Crystals that contain strontium: shear modulus and mean nearest-neighbour distance

The table below lists the shear modulus and mean nearest-neighbour distance of 11 crystals that contain strontium, as calculated with MACE-MPA-0 in MACE 0.3.16. The column of mean atomic masses is derived from the formulas and not from the calculations.

| crystal | mean atomic mass (u) | shear modulus (GPa) | mean nearest-neighbour distance (Å) |
|---|---|---|---|
| Sr3GeTe (P3m1) | 92.6 | 11.5 | 3.292 |
| Sr2CaTe3 (P-3m1) | 99.7 | 22.0 | 3.289 |
| SrCaBrCl3 (R3m) | 52.3 | 9.3 | 2.960 |
| SrHf2PbS6 (Amm2) | 84.4 | 26.4 | 2.592 |
| SrHfNi4Si4 (C2/m) | 61.3 | 58.5 | 2.418 |
| SrCaO2 (Pnma) | 39.9 | 40.2 | 2.376 |
| SrZrO3 (Pnma) | 45.4 | 81.5 | 2.210 |
| SrSn2PbO6 (Amm2) | 62.8 | 73.1 | 2.174 |
| SrMgPt6O8 (Pm-3) | 88.1 | 56.4 | 2.132 |
| Sr2TiIrO6 (P4/mbm) | 51.1 | 61.5 | 2.106 |
| SrYCo4C4 (F222) | 46.0 | 60.7 | 2.079 |

A general tendency may be observed here: the larger the mean nearest-neighbour distance, the lower, as a rule, the shear modulus. The tendency does not hold in every case. Compare SrZrO3 and SrYCo4C4: the former has the larger mean nearest-neighbour distance (2.210 Å against 2.079 Å), but its shear modulus is higher (81.5 GPa against 60.7 GPa).

Of the crystals in the table, SrZrO3 has the highest shear modulus, at 81.5 GPa, and SrCaBrCl3 the lowest, at 9.3 GPa. For the 5 crystals that contain oxygen, the mean shear modulus amounts to 62.5 GPa, compared with 31.4 GPa for the remainder of the table.